The effective hole mass, effective electron mass and band gap reported here for 14 crystals that contain scandium are calculated values. I obtained them with WC, as implemented in SIESTA, and list them in the table. The crystal structures were relaxed beforehand with PBEsol.

\begin{tabular}{lrrrr}
\hline
crystal & structure & hole mass (mₑ) & electron mass (mₑ) & band gap (eV) \\
\hline
ScB4N5 & R3m & 0.757 & 2.802 & 1.34 \\
Sc2GaN3 & I4/mmm & 0.336 & 0.237 & 0.33 \\
Y2ScAlO6 & P-6m2 & 1.400 & 0.886 & 3.06 \\
ScTaSn2O6 & Fm-3m & 0.374 & 0.245 & 1.79 \\
YScGaN3 & Imm2 & 0.504 & 0.345 & 0.84 \\
Sc3AlGa2N6 & Cm & 0.756 & 0.325 & 2.73 \\
Y2ScInN4 & R3m & 0.423 & 0.354 & 0.76 \\
Sc5InN6 & P2/m & 0.418 & 0.248 & 0.43 \\
Lu2ScTaO7 & Ama2 & 1.624 & 1.125 & 3.28 \\
YScInN3 & Imm2 & 0.616 & 0.373 & 1.09 \\
ScAl6InN8 & Cm & 2.101 & 0.323 & 2.65 \\
Sr2ScTaO6 & P4/mmm & 1.429 & 0.423 & 1.29 \\
Sc3InN4 & R-3m & 0.396 & 0.405 & 0.59 \\
LuScSi2O7 & C2 & 3.008 & 1.957 & 4.67 \\
\hline
\end{tabular}

Of the crystals in the table, LuScSi2O7 has the largest band gap, 4.67 eV, and Sc2GaN3 has the smallest, 0.33 eV. The band gap and the effective hole mass broadly go together in this table. A larger band gap usually comes with a larger effective hole mass. This does not hold for ScTaSn2O6 and YScGaN3. Although ScTaSn2O6 has the larger band gap (1.79 eV against 0.84 eV), its effective hole mass (0.374 mₑ) is smaller than that of YScGaN3 (0.504 mₑ).

As is common for WC, the calculated band gaps are expected to be smaller than measured ones.